**Calculated Young's modulus and elastic constant C44 for crystals of space group I4mm**

For 12 crystals of space group I4mm, the Young's modulus and elastic constant C44 were obtained from MACE-MPA-0 calculations carried out in MACE, and the results are compiled below.

```
crystal      Young's modulus (GPa)  C44 (GPa)
TiSnPb2O6                    48.86          1
Ba2Ca2BiSbS                  48.32         13
NaLi2CuO2                    73.80         18
Ba3TaRhO7                   122.04         35
BaSrIrO4                    123.75         42
NiCuSn                       95.58         48
CoPdRuSi6                    88.76         56
LuCo2SiGe                   174.54         80
ZrTi3CrN5                   318.39         93
Al2NiCuRu                   152.86         99
VW4Si9Ge                    423.23        160
Hf2Ta3Nb2C7                 527.40        185
```

The highest elastic constant C44 is found for Hf2Ta3Nb2C7 (185 GPa), the lowest for TiSnPb2O6 (1 GPa). As a general tendency, crystals whose elastic constant C44 is higher also have a higher Young's modulus.

This tendency is not followed by CoPdRuSi6 and Ba3TaRhO7. Although the elastic constant C44 of CoPdRuSi6 is higher (56 GPa against 35 GPa), its Young's modulus of 88.76 GPa is lower than the 122.04 GPa of Ba3TaRhO7. For the 4 crystals that contain oxygen, the elastic constant C44 averages 24 GPa, against 92 GPa for all other entries.